## Formation energy and Debye temperature computed for crystals of space group I-4

We used SevenNet with SevenNet-0 to calculate the formation energy and Debye temperature of 12 crystals of space group I-4, and the table summarizes what came out.

```json
[
  {"crystal": "LiPbBO4", "formation energy (eV/atom)": -1.6795, "elastic Debye temperature (K)": 314.8},
  {"crystal": "Li2ZnSnS4", "formation energy (eV/atom)": -0.9059, "elastic Debye temperature (K)": 277.5},
  {"crystal": "Zn4SiSnO8", "formation energy (eV/atom)": -1.7234, "elastic Debye temperature (K)": 359.6},
  {"crystal": "HfZn4SiO8", "formation energy (eV/atom)": -2.1002, "elastic Debye temperature (K)": 326.9},
  {"crystal": "SnSiO4", "formation energy (eV/atom)": -2.0965, "elastic Debye temperature (K)": 274.6},
  {"crystal": "ZnAgPO4", "formation energy (eV/atom)": -1.6383, "elastic Debye temperature (K)": 276.6},
  {"crystal": "ZnAgSbO4", "formation energy (eV/atom)": -1.0251, "elastic Debye temperature (K)": 213.7},
  {"crystal": "Ga2CuAgSe4", "formation energy (eV/atom)": -0.4686, "elastic Debye temperature (K)": 202.8},
  {"crystal": "Zr2TiSiO8", "formation energy (eV/atom)": -3.1353, "elastic Debye temperature (K)": 471.2},
  {"crystal": "AlGaCdS4", "formation energy (eV/atom)": -0.8394, "elastic Debye temperature (K)": 275.3},
  {"crystal": "Ga4Ge2SeS", "formation energy (eV/atom)": -0.3036, "elastic Debye temperature (K)": 176.9},
  {"crystal": "Mg2SiGeAs4", "formation energy (eV/atom)": -0.3054, "elastic Debye temperature (K)": 243.5}
]
```

At one end of the range sits Ga4Ge2SeS, whose formation energy is -0.3036 eV/atom, and at the other end sits Zr2TiSiO8, with -3.1353 eV/atom. As a rule, though not in every case, the crystals with a higher formation energy are those with a lower Debye temperature.

A counterexample is Li2ZnSnS4, whose formation energy (-0.9059 eV/atom) is higher than that of SnSiO4 (-2.0965 eV/atom) but whose Debye temperature (277.5 K) is higher than the value for SnSiO4 (274.6 K). For the 7 crystals that contain oxygen, the mean formation energy comes to -1.9140 eV/atom, and for the rest it comes to -0.5646 eV/atom.